**Overview of the calculated mean nearest-neighbour distance and Fermi velocity of crystals that contain tin**

The mean nearest-neighbour distance and Fermi velocity reported here for 7 crystals that contain tin are calculated values. They were obtained with Quantum ESPRESSO 7.5, using PW91.

| crystal | mean nearest-neighbour distance (Å) | mean Fermi velocity (×10⁵ m/s) |
|---|---|---|
| Pt3Sn (Cu3Au type) | 2.87 | 3.0 |
| MgCuSn (half-Heusler) | 2.70 | 9.7 |
| LiMgSn (half-Heusler) | 2.79 | 8.2 |
| La3Sn (Cu3Au type) | 3.57 | 3.1 |
| MgAuSn (half-Heusler) | 2.82 | 9.7 |
| CuSn (NiAs type) | 2.63 | 11.0 |
| Mg3Sn (Cu3Au type) | 3.18 | 9.5 |

The mean nearest-neighbour distance is largest for La3Sn (3.57 Å) and smallest for CuSn (2.63 Å). The mean nearest-neighbour distances and Fermi velocities in the table are broadly anticorrelated: crystals with a larger mean nearest-neighbour distance mostly show a lower Fermi velocity. Counter to this tendency, the Fermi velocity of La3Sn (3.1 ×10⁵ m/s) is higher than that of Pt3Sn (3.0 ×10⁵ m/s), even though the mean nearest-neighbour distance of La3Sn is larger (3.57 Å vs 2.87 Å).